# Formation energy and density of crystals that contain rhenium

For this exercise we computed the formation energy and density of 7 crystals that contain rhenium with rev-vdW-DF2, using VASP 6.6.1, and collected the results in the following table. The mean atomic mass in the table is not a result of the calculations, since it follows directly from the chemical formula.

```
crystal    structure  formation energy (eV/atom)  mean atomic mass (u)  density (g/cm³)
Re2Te3Se        P3m1                      0.1602                139.03             9.43
ReWTe2Se2       P3m1                     -0.0886                130.53             9.57
TiReTe4        P-3m1                     -0.2052                124.08             7.81
PtReSe4         P3m1                     -0.1282                116.20             8.94
TiReSe4        P-3m1                     -0.5648                 91.66             7.16
ReMo3S8         Imm2                     -0.8826                 60.88             5.70
TiReS4         P-3m1                     -0.8674                 60.39             5.46
```

As for the density, the two ends of the range are marked by ReWTe2Se2 with 9.57 g/cm³ and by TiReS4 with 5.46 g/cm³. If you plot the density against the formation energy, most points follow a rising trend, so a higher formation energy usually means a higher density.

Contrary to this tendency, Re2Te3Se has a higher formation energy than ReWTe2Se2 (0.1602 eV/atom against -0.0886 eV/atom), while its density is lower (9.43 g/cm³ against 9.57 g/cm³). Consider the series TiReS4 5.46 g/cm³, TiReSe4 7.16 g/cm³, TiReTe4 7.81 g/cm³, in which a single element is replaced by the next one down its group. The density grows at each step.